### Crystals of space group Fm-3m that contain oxygen and their calculated band gap and lattice parameter a

The table lists the band gap and lattice parameter a of 12 crystals of space group Fm-3m that contain oxygen. All values were calculated with PBEsol in VASP.

| crystal | band gap (eV) | a (Å) |
|---|---|---|
| Sr2CaWO6 | 2.772 | 8.2481 |
| Sr2ZnMoO6 | 2.023 | 7.9109 |
| TaAlGe2O6 | 1.993 | 7.6543 |
| HfNbSn2O6 | 0.000 | 8.1194 |
| Sr2TiFeO6 | 0.000 | 7.6300 |
| Ca2ZrHfO6 | 3.439 | 8.1629 |
| Sr2CrWO6 | 0.000 | 7.7889 |
| Ba2AgIO6 | 0.000 | 8.4178 |
| LaMg2NbO6 | 0.236 | 8.4695 |
| SrSn2PbO6 | 1.362 | 8.1396 |
| RuPb2BiO6 | 0.000 | 8.3570 |
| NaLaZr2O6 | 2.680 | 8.2088 |

No clear link between the band gap and the lattice parameter a appears in this table. The 5 crystals that contain strontium have a mean lattice parameter a of 7.9435 Å. The remaining crystals have a mean of 8.1985 Å.